Here we collect 11 point defects in crystals that contain nitrogen and list their distance to the site's neighbours, change in volume per atom and maximum gap near the Fermi level. All values were calculated with PBEsol, using VASP.

| crystal | crystal structure | defect | mean distance to neighbours (Å) | change in volume (%) | max. gap near the Fermi level (eV) |
|---|---|---|---|---|---|
| Y2ScInN4 | P2/m | Zr-doped, cell of 32 atoms | 2.2872 | -1.29 | 0.6 |
| Ga2CdGeN4 | I-4 | In-doped, +1.5% biaxial strain in the (001) plane, cell of 32 atoms | 2.1576 | 0.71 | 0.7 |
| Al2InN3 | P3m1 | Hg-doped, cell of 48 atoms | 2.2053 | 0.07 | 0.7 |
| Si2GeN4 | Imma | 12.5% C | 1.9400 | 2.10 | 0.8 |
| Sc3InN4 | P2/c | Al-doped, cell of 32 atoms | 2.1871 | -2.07 | 0.8 |
| MoN2 | P6_3/mmc | Ta-doped, cell of 24 atoms | 2.1026 | 1.07 | 0.9 |
| Sc3GaInN5 | Cm | Mg-doped, cell of 30 atoms | 2.2450 | -0.49 | 1.2 |
| AlN | wurtzite | 25% C, −0.5% biaxial strain in the (0001) plane | 1.9981 | 4.33 | 2.1 |
| Mg2SiSnN4 | I-4 | Ge-doped, cell of 32 atoms | 1.8833 | -2.21 | 2.3 |
| Al3Ga5N8 | Cm | In-doped, cell of 32 atoms | 2.0953 | 2.07 | 2.4 |
| Si3Ge3N8 | P-6 | 6.25% O | 1.9242 | 1.75 | 2.6 |

If we sort the table by maximum gap near the Fermi level, Si3Ge3N8 with 6.25% O comes out on top with 2.6 eV and Zr-doped Y2ScInN4 at the bottom with 0.6 eV. In most cases, going to a crystal with a larger maximum gap near the Fermi level brings a smaller distance to the site's neighbours. A counterexample is Mg-doped Sc3GaInN5, which has a larger maximum gap near the Fermi level than In-doped Ga2CdGeN4 (1.2 eV against 0.7 eV) and still a distance to the site's neighbours that is larger (2.2450 Å against 2.1576 Å). Averaged over the 4 crystals that contain indium, the maximum gap near the Fermi level is 0.8 eV, compared with 1.7 eV for the remaining ones.